Values of substitution energy, density of states near the Fermi level and change in volume per atom are given for 10 germanium-doped crystals. They were obtained from HSE06 calculations run in the unnamed code.

| crystal | crystal structure | defect | substitution energy (eV) | DOS within 0.4 eV of the Fermi level (states/eV per atom) | change in volume (%) |
|---|---|---|---|---|---|
| Nb3Si | Pm-3n | Ge-doped, cell of 32 atoms | 0.20 | 0.8 | 0.44 |
| Ti2CuSb3 | P-4m2 | Ge-doped, cell of 24 atoms | 0.62 | 0.5 | -0.87 |
| SrGa2Au2 | Cmme | Ge-doped, cell of 30 atoms | 0.15 | 0.3 | -0.12 |
| TiAl2 | I4_1/amd | Ge-doped, cell of 24 atoms | 0.22 | 0.3 | -0.39 |
| Ta2GaC | P6_3/mmc | Ge-doped, cell of 32 atoms | 5.17 | 0.3 | 3.67 |
| Nb2GaC | P6_3/mmc | Ge-doped, cell of 32 atoms | 0.12 | 0.3 | -0.16 |
| TaC | rock salt | Ge-doped, cell of 54 atoms | 4.50 | 0.2 | 2.11 |
| BaCu6As2 | P4/mmm | Ge-doped, cell of 36 atoms | 1.10 | 0.2 | 0.16 |
| Nb2WSi3C6 | P3m1 | Ge-doped, cell of 48 atoms | 3.46 | 0.2 | 3.19 |
| MoSi2 | I4/mmm | Ge-doped, cell of 27 atoms | 0.69 | 0.1 | 0.67 |

The substitution energy ranges from 0.12 eV for Ge-doped Nb2GaC to 5.17 eV for Ge-doped Ta2GaC. The table shows a broad positive relation between change in volume per atom and substitution energy: a larger change in volume per atom usually accompanies a higher substitution energy.

A deviation: Ge-doped SrGa2Au2 has change in volume per atom -0.12 % and substitution energy 0.15 eV, while Ge-doped Ti2CuSb3 has change in volume per atom -0.87 % and substitution energy 0.62 eV. Although the change in volume per atom of Ge-doped SrGa2Au2 is larger, its substitution energy is lower. For the 4 members that contain carbon, the mean substitution energy is 3.31 eV. For all other members it is 0.50 eV.

Energies are for neutral defects. Atoms removed or added are exchanged with the pure elements.